### Formation energy, Young's modulus and density of crystals that contain carbon

For 7 crystals that contain carbon, formation energy, Young's modulus and density were calculated with PBEsol, using GPAW 26.7.0. The results are tabulated below.

```
crystal	structure	formation energy (eV/atom)	Young's modulus (GPa)	density (g/cm³)
Al2TeC	R3m	0.0755	83	4.237
SiSn3C4	P-43m	0.5537	252	6.274
KAgMo2C2	P-6m2	0.5246	128	6.659
Hf2TiC3	P-3m1	-0.9259	455	10.573
Mo4C3	Cmmm	-0.0889	488	9.092
ZrTa3C4	Pm-3m	-0.7520	550	12.500
HfC	P6_3/mmc	-0.6711	198	10.832
```

Crystals with a higher density mostly have a higher Young's modulus as well. An exception: HfC has a higher density than Mo4C3 (10.832 g/cm³, 9.092 g/cm³), while its Young's modulus of 198 GPa is lower than the 488 GPa of Mo4C3. Young's modulus is highest for ZrTa3C4, at 550 GPa, and lowest for Al2TeC, at 83 GPa.